For 9 crystals that contain silicon, the minimum direct gaps shown below come from calculations with HSE06@PBE, run in GPAW. The atoms sit where a prior relaxation with PBE placed them. Of all the numbers in the table, only the mean atomic mass is fixed by the formula instead of calculated.

| crystal | structure | minimum direct gap (eV) | mean atomic mass (u) |
|---|---|---|---|
| Si3Sn | P3 | 0.929 | 50.74 |
| Si3Sn | R3m | 0.814 | 50.74 |
| SiSn2PbO8 | C2 | 2.404 | 50.06 |
| In2Si2O7 | C2/m | 4.440 | 36.16 |
| Si7Ge | P-43m | 0.956 | 33.65 |
| Mg2SiGeO6 | R3 | 6.294 | 24.53 |
| Si5GeN8 | R-3m | 3.632 | 23.22 |
| SiC | P-6m2 | 3.757 | 20.05 |
| Si3CO8 | C2/m | 5.216 | 18.69 |

Mg2SiGeO6 tops the list for minimum direct gap with 6.294 eV, while Si3Sn (R3m) comes last with 0.814 eV. As a rule, the mean atomic mass falls as the minimum direct gap rises in this table. Not every pair fits. With a minimum direct gap of 4.440 eV, In2Si2O7 is ahead of Si5GeN8 at 3.632 eV, but its mean atomic mass of 36.16 u is higher than the 23.22 u of Si5GeN8. Split the table in two. The 3 crystals that contain tin average 1.382 eV in minimum direct gap, the remainder 4.049 eV.